## Computed mean nearest-neighbour distance, formation energy and density of crystals of three elements

The table contains 8 crystals of three elements together with their mean nearest-neighbour distance, formation energy and density, which were calculated with optB88-vdW in CP2K.

```json
[
  {"crystal": "Zr3SeS5", "structure": "R3", "mean nearest-neighbour distance (Å)": 2.58, "formation energy (eV/atom)": -1.7883, "density (g/cm³)": 4.09},
  {"crystal": "Si4Ge5Sn", "structure": "Cm", "mean nearest-neighbour distance (Å)": 2.45, "formation energy (eV/atom)": 0.0711, "density (g/cm³)": 4.18},
  {"crystal": "GeSnN2", "structure": "R-3m", "mean nearest-neighbour distance (Å)": 2.34, "formation energy (eV/atom)": 0.5139, "density (g/cm³)": 6.66},
  {"crystal": "WMoC", "structure": "R3m", "mean nearest-neighbour distance (Å)": 2.13, "formation energy (eV/atom)": -0.0831, "density (g/cm³)": 12.92},
  {"crystal": "Al5CuSe8", "structure": "F-43m", "mean nearest-neighbour distance (Å)": 2.47, "formation energy (eV/atom)": -0.8671, "density (g/cm³)": 4.55},
  {"crystal": "Ta3AlC", "structure": "Pm-3m", "mean nearest-neighbour distance (Å)": 2.32, "formation energy (eV/atom)": -0.1589, "density (g/cm³)": 12.28},
  {"crystal": "TiSiGe", "structure": "Fdd2", "mean nearest-neighbour distance (Å)": 2.60, "formation energy (eV/atom)": -0.3272, "density (g/cm³)": 5.30},
  {"crystal": "Li2CuAs", "structure": "P6_3/mmc", "mean nearest-neighbour distance (Å)": 2.54, "formation energy (eV/atom)": -0.5343, "density (g/cm³)": 4.13}
]
```

At the top end, the mean nearest-neighbour distance of TiSiGe was 2.60 Å. At the bottom end was WMoC, with a mean nearest-neighbour distance of 2.13 Å. Crystals with a larger mean nearest-neighbour distance tended to have a lower density. An exception to this was TiSiGe: its mean nearest-neighbour distance (2.60 Å) was larger than that of Si4Ge5Sn (2.45 Å), but its density (5.30 g/cm³) was higher than that of Si4Ge5Sn (4.18 g/cm³).